**Calculated volume per atom and Debye temperature of crystals of two elements**

Below you will find 13 crystals of two elements, together with their volume per atom and Debye temperature. These numbers were calculated using MACE 0.3.16 and MACE-MPA-0.

\begin{tabular}{lrr}
\hline
crystal & volume per atom (Å³) & elastic Debye temperature (K) \\
\hline
LaGa3 (Cu3Au type) & 22.32 & 288 \\
CaAl2 (cubic Laves) & 21.17 & 486 \\
BaCa3 (Fm-3m) & 46.38 & 152 \\
ThPd3 (P6\_3/mmc) & 18.71 & 258 \\
Nb2Se5 (Pbam) & 29.76 & 127 \\
Ga4C3 (R-3m) & 12.44 & 462 \\
W2Mo5 (C2/m) & 15.78 & 416 \\
ScNi3 (Cu3Au type) & 12.79 & 450 \\
Rh2Sb (antifluorite) & 18.23 & 281 \\
NiRu (P4/mmm) & 12.46 & 466 \\
TiNb3 (P2/m) & 17.96 & 191 \\
YIr5 (P6/mmm) & 17.57 & 290 \\
Pt3Re (I4/mmm) & 15.17 & 337 \\
\hline
\end{tabular}

As a rule, crystals with a larger volume per atom have a lower Debye temperature, though there are exceptions. Compared with Pt3Re, CaAl2 has the larger volume per atom (21.17 Å³ against 15.17 Å³), yet its Debye temperature of 486 K is higher than the 337 K of Pt3Re.